Band gap and formation energy, calculated with HSE06 in the unnamed plane-wave code, for 11 crystals of space group C2/m. Values are below. The mean atomic mass column comes from the formula, not from the calculations.

\begin{tabular}{lrrr}
\hline
crystal & band gap (eV) & mean atomic mass (u) & formation energy (eV/atom) \\
\hline
Ca3Nb2O8 & 5.8 & 33.39 & -2.96 \\
Ca2Ge3O8 & 5.1 & 32.77 & -2.23 \\
Ba2Sn3O8 & 3.9 & 58.37 & -2.11 \\
La2GaAg3O6 & 3.2 & 63.93 & -1.84 \\
La2SeNF & 3.0 & 77.96 & -2.59 \\
Al2GaCu3S6 & 2.1 & 42.22 & -0.76 \\
Sn5PbTe6 & 0.4 & 130.53 & -0.30 \\
TiMoSi4 & 0.0 & 42.69 & -0.47 \\
CaCu2Sn2 & 0.0 & 80.92 & -0.34 \\
Al2NiCu3O6 & 0.0 & 33.27 & -1.79 \\
Ba2SrCaAg4Bi4 & 0.0 & 139.15 & -0.74 \\
\hline
\end{tabular}

Of these crystals, 5 contain oxygen. Their band gaps average 3.6 eV, against 0.9 eV for the others. As formation energy goes up, band gap mostly goes down. A few rows do not fit. Compare Sn5PbTe6 and Al2NiCu3O6. Sn5PbTe6 has the higher formation energy, -0.30 eV/atom against -1.79 eV/atom. But its band gap is larger, 0.4 eV against 0.0 eV. Another exception: Ba2Sn3O8 against La2SeNF. The formation energy of Ba2Sn3O8 is higher, -2.11 eV/atom against -2.59 eV/atom. Its band gap is still larger, 3.9 eV against 3.0 eV.